# Results for crystals that contain ruthenium: Fermi velocity and density of states near the Fermi level

For this sheet I ran revTPSS calculations in VASP on 10 crystals that contain ruthenium. The table gives the resulting Fermi velocity and density of states near the Fermi level. The structures used here had already been relaxed with r2SCAN. I did not calculate the mean atomic mass. It is fixed by the chemical formula alone.

| crystal | mean Fermi velocity (×10⁵ m/s) | mean atomic mass (u) | DOS within 0.2 eV of the Fermi level (states/eV per atom) |
|---|---|---|---|
| PdRu (P4/mmm) | 3.86 | 103.75 | 1.5 |
| TaVRu2 (P4/mmm) | 3.50 | 108.51 | 0.9 |
| RhRu3 (Pmm2) | 5.03 | 101.53 | 0.9 |
| CoRu3 (Pmm2) | 3.97 | 90.54 | 1.0 |
| PdRu (CsCl type) | 4.89 | 103.75 | 1.1 |
| NiPtRu2 (Pmmm) | 2.97 | 113.98 | 1.4 |
| TaCoIrRu (Pmmm) | 3.95 | 133.29 | 0.8 |
| CuRu2Sn (Heusler) | 3.45 | 96.10 | 1.2 |
| CoRu (CsCl type) | 3.35 | 80.00 | 1.8 |
| IrRu3 (Pmm2) | 5.77 | 123.86 | 0.8 |

The density of states near the Fermi level and the Fermi velocity tend to move in opposite directions: where the density of states near the Fermi level is higher, the Fermi velocity is mostly lower. I note an exception in PdRu (CsCl type) and TaVRu2: PdRu (CsCl type) has the higher density of states near the Fermi level (1.1 states/eV per atom, against 0.9 states/eV per atom for TaVRu2), while its Fermi velocity of 4.89 ×10⁵ m/s is higher than the 3.50 ×10⁵ m/s of TaVRu2. When I follow one element down its group, the Fermi velocity increases without exception: CoRu3 3.97 ×10⁵ m/s, RhRu3 5.03 ×10⁵ m/s, IrRu3 5.77 ×10⁵ m/s.